Calculated substitution energy, change in volume per atom and distance to the site's neighbours for 15 rhenium-doped crystals are tabulated here. Method: PET-OMat-S, program: UPET 0.3.1.

| crystal | crystal structure | defect | substitution energy (eV) | change in volume (%) | mean distance to neighbours (Å) |
|---|---|---|---|---|---|
| SiC | P6_3mc | Re-doped, cell of 32 atoms | 4.38 | 1.5 | 1.9916 |
| NiSi2 | fluorite | Re-doped, cell of 48 atoms | 1.13 | 0.2 | 2.5647 |
| AlRu2Mo | Heusler | Re-doped, cell of 32 atoms | 0.86 | -0.1 | 2.6467 |
| Ge | diamond | Re-doped, cell of 32 atoms | 3.19 | -0.1 | 2.4313 |
| MoN | P6_3mc | Re-doped, cell of 32 atoms | 1.55 | -0.1 | 2.1756 |
| W | bcc | Re-doped, cell of 32 atoms | 0.13 | -0.2 | 2.7553 |
| CoWP | Pnma | Re-doped, cell of 24 atoms | 0.29 | -0.2 | 2.7605 |
| W4MoSi10 | Fmmm | Re-doped, cell of 45 atoms | -0.09 | -0.3 | 2.6264 |
| ScTaO4 | P2/c | Re-doped, cell of 24 atoms | 5.95 | -0.3 | 1.9922 |
| HfSiO4 | I4_1/amd | Re-doped, cell of 48 atoms | 9.54 | -0.4 | 2.1938 |
| TaC | rock salt | Re-doped, cell of 32 atoms | 2.96 | -0.6 | 2.2355 |
| Ag | fcc | Re-doped, cell of 27 atoms | 3.38 | -0.7 | 2.9064 |
| Ta | bcc | Re-doped, cell of 32 atoms | -0.93 | -0.7 | 2.8025 |
| Nb3W | Pmmm | Re-doped, −0.8% biaxial strain in the (100) plane, cell of 32 atoms | -0.78 | -0.7 | 2.7882 |
| NbCu3Se4 | P-43m | Re-doped, cell of 32 atoms | 3.21 | -1.6 | 2.4235 |

Of all entries, Re-doped HfSiO4 has the highest substitution energy at 9.54 eV, while Re-doped Ta has the lowest at -0.93 eV. The substitution energy tends to fall as the distance to the site's neighbours rises, with some exceptions. Re-doped Ag and Re-doped W4MoSi10 run against this: Re-doped Ag has the larger distance to the site's neighbours (2.9064 Å against 2.6264 Å), yet its substitution energy is higher, 3.38 eV against -0.09 eV. With almost equal distance to the site's neighbours, 2.1756 Å for Re-doped MoN and 2.1938 Å for Re-doped HfSiO4, the two still differ clearly in substitution energy, at 1.55 eV and 9.54 eV. All defects are taken as neutral. Energies refer to exchange of atoms with the pure elements.